Crystals of space group P3m1 that contain carbon: elastic constant C13, longitudinal speed of sound and formation energy

Here are the calculated elastic constant C13, longitudinal speed of sound and formation energy of 12 crystals of space group P3m1 that contain carbon. Method: MACE-MPA-0, run in MACE 0.3.16.

```
crystal    C13 (GPa)  longitudinal speed of sound (km/s)  formation energy (eV/atom)
Ge3Pb2C           23                                2.81                       0.547
Ta4PtSnC4         91                                3.47                       0.046
Ge7Sn2C3          43                                3.67                       0.505
Ge3Sn2C           41                                4.02                       0.377
ZrTaC             89                                4.63                      -0.588
V4GeSnC4          87                                5.63                       0.142
TaVC             169                                5.99                      -0.564
ZrHf2C2N         150                                6.93                      -1.300
Hf2TiC2N         135                                6.96                      -1.270
NbCrCN           193                                7.49                      -0.360
TaNb4CN4         218                                7.63                      -0.875
TiTaMoC3         216                                7.82                      -0.521
```

The highest elastic constant C13 is found for TaNb4CN4 (218 GPa), the lowest elastic constant C13 for Ge3Pb2C (23 GPa). Where the elastic constant C13 is higher, the longitudinal speed of sound is usually higher too. Ta4PtSnC4 and Ge3Sn2C break the trend. With 91 GPa, the elastic constant C13 of Ta4PtSnC4 is higher than the 41 GPa of Ge3Sn2C. The longitudinal speed of sound of Ta4PtSnC4 is lower, though: 3.47 km/s against 4.02 km/s. For the 4 crystals that contain germanium, the elastic constant C13 averages 48 GPa. The remaining crystals average 158 GPa.